Calculated distance to the site's neighbours and change in volume per atom: nitrogen-doped crystals that contain sulfur

Here we have 16 nitrogen-doped crystals that contain sulfur, and for each one the table lists the distance to the site's neighbours and change in volume per atom, all calculated with PBE+D3(BJ) in VASP 6.6.1.

```
crystal,crystal structure,defect,mean distance to neighbours (Å),change in volume (%)
TiSnS4,P-3m1,"N-doped, −0.8% biaxial strain in the (0001) plane, cell of 24 atoms",1.9381,-2.624
Ga4Se3S,P3m1,"N-doped, cell of 32 atoms",1.9615,-3.204
GaInSeS,P-6m2,"N-doped, cell of 32 atoms",1.9727,-3.283
MoTeS,P-3m1,"N-doped, −0.8% biaxial strain in the (0001) plane, cell of 24 atoms",1.9940,-0.304
WMoSe2S2,P3m1,"N-doped, cell of 36 atoms",2.0006,-0.893
Mo4TeSe5S2,P3m1,"N-doped, cell of 36 atoms",2.0120,-0.911
WS2,P6_3/mmc,"N-doped, +2% biaxial strain in the (0001) plane, cell of 24 atoms",2.0273,-0.632
TaMoTeS3,P3m1,"N-doped, cell of 24 atoms",2.0380,-0.906
NbTeS,P-6m2,"N-doped, cell of 24 atoms",2.0396,-1.163
HfSeS,P3m1,"N-doped, cell of 27 atoms",2.0440,-1.671
HfSnS4,P-3m1,"N-doped, cell of 24 atoms",2.0613,-3.078
HgS,P3_221,"N-doped, cell of 24 atoms",2.1120,-1.202
PtSnSe3S,P3m1,"N-doped, cell of 24 atoms",2.2008,-3.909
ZrSnS4,P3m1,"N-doped, cell of 36 atoms",2.2016,-0.909
SnS2,P6_3mc,"N-doped, cell of 24 atoms",2.2164,-1.796
BiSbTe2S,R3m,"N-doped, cell of 35 atoms",2.7771,-1.699
```

Nothing in the table has a distance to the site's neighbours above that of N-doped BiSbTe2S, 2.7771 Å, or below that of N-doped TiSnS4, 1.9381 Å. As for change in volume per atom and distance to the site's neighbours, I can't see a clear link between them in these numbers. A pair worth pointing out is N-doped HfSeS and N-doped BiSbTe2S, whose change in volume per atom is nearly equal at -1.671 % and -1.699 % while their distance to the site's neighbours clearly isn't, at 2.0440 Å and 2.7771 Å.